# Data set: maximum gap near the Fermi level and defect formation energy of point defects in crystals that contain nitrogen

The data set covers 8 point defects in crystals that contain nitrogen. For each of them the maximum gap near the Fermi level and defect formation energy were calculated in ABINIT 10.8.3 with PBEsol, and the results are listed in the table.

<table>
<tr><th>crystal</th><th>crystal structure</th><th>defect</th><th>max. gap near the Fermi level (eV)</th><th>defect formation energy (eV)</th></tr>
<tr><td>Ba3Si6N4O9</td><td>P3</td><td>N vacancy (site 1 of 2), cell of 43 atoms</td><td>3.02</td><td>6.25</td></tr>
<tr><td>Ge2SiN4</td><td>Cc</td><td>Li interstitial, cell of 29 atoms</td><td>2.47</td><td>2.78</td></tr>
<tr><td>GaAlN2</td><td>P-4m2</td><td>N vacancy, cell of 31 atoms</td><td>2.41</td><td>4.84</td></tr>
<tr><td>Si3N4</td><td>I-43d</td><td>N interstitial, cell of 29 atoms</td><td>2.04</td><td>4.69</td></tr>
<tr><td>ScAlGa3InN6</td><td>R3</td><td>N vacancy (next to 3 Ga and 1 In), cell of 23 atoms</td><td>1.93</td><td>2.88</td></tr>
<tr><td>Al2GaN3</td><td>P3m1</td><td>N vacancy (next to 1 Al and 3 Ga), cell of 23 atoms</td><td>1.70</td><td>3.81</td></tr>
<tr><td>AlIn2N3</td><td>Imm2</td><td>N vacancy (next to 1 Al), cell of 29 atoms</td><td>1.61</td><td>2.27</td></tr>
<tr><td>Sn3N4</td><td>P31c</td><td>N vacancy (site 4 of 4), cell of 27 atoms</td><td>0.73</td><td>1.50</td></tr>
</table>

Among the crystals listed, the largest maximum gap near the Fermi level belongs to the N vacancy in Ba3Si6N4O9 (3.02 eV) and the smallest maximum gap near the Fermi level to the N vacancy in Sn3N4 (0.73 eV). As a rule, though not without exceptions, the crystals whose defect formation energy is higher are also those whose maximum gap near the Fermi level is larger. One departure from this trend is the N interstitial in Si3N4: its defect formation energy of 4.69 eV is higher than that of the Li interstitial in Ge2SiN4 (2.78 eV), yet its maximum gap near the Fermi level, 2.04 eV, is smaller than the 2.47 eV of the Li interstitial in Ge2SiN4. Splitting the table into the 3 crystals that contain silicon and all others gives mean maximum gaps near the Fermi level of 2.51 eV and 1.68 eV, respectively.